Listed below are 10 crystals that contain lithium with their maximum atomic spin moments, as obtained from r2SCAN calculations in VASP. The geometries are those obtained from an earlier relaxation with PBE+U. The mean atomic mass listed in the table follows from the formula of each crystal rather than from the computed results.

```json
[
  {"crystal": "Li5Ti6FeO16", "structure": "Pm", "mean atomic mass (u)": 22.63, "max. spin moment of an atom (μB)": 4.04},
  {"crystal": "Li8FeO5F", "structure": "P6_3", "mean atomic mass (u)": 14.02, "max. spin moment of an atom (μB)": 3.96},
  {"crystal": "Li4Fe2OF8", "structure": "Cc", "mean atomic mass (u)": 20.50, "max. spin moment of an atom (μB)": 4.18},
  {"crystal": "Li2Co2O3", "structure": "P4_32_12", "mean atomic mass (u)": 25.68, "max. spin moment of an atom (μB)": 2.48},
  {"crystal": "Li5Mn3P4O16", "structure": "Pm", "mean atomic mass (u)": 20.69, "max. spin moment of an atom (μB)": 4.50},
  {"crystal": "LiAlFeF6", "structure": "P321", "mean atomic mass (u)": 22.64, "max. spin moment of an atom (μB)": 3.72},
  {"crystal": "LiLaMnO4", "structure": "P4/nmm", "mean atomic mass (u)": 37.83, "max. spin moment of an atom (μB)": 2.82},
  {"crystal": "LiV4Cr3O12", "structure": "P1", "mean atomic mass (u)": 27.93, "max. spin moment of an atom (μB)": 3.04},
  {"crystal": "Li2Ni2B2O7", "structure": "P-31c", "mean atomic mass (u)": 20.38, "max. spin moment of an atom (μB)": 1.85},
  {"crystal": "Li3Mn5Tl4O12", "structure": "C2/m", "mean atomic mass (u)": 54.38, "max. spin moment of an atom (μB)": 4.45}
]
```

The maximum atomic spin moment and the mean atomic mass appear to be unrelated for the crystals listed here. Although the maximum atomic spin moment is almost equal for Li5Mn3P4O16 and Li3Mn5Tl4O12, at 4.50 μB and 4.45 μB, the mean atomic mass differs markedly: 20.69 u for Li5Mn3P4O16 against 54.38 u for Li3Mn5Tl4O12.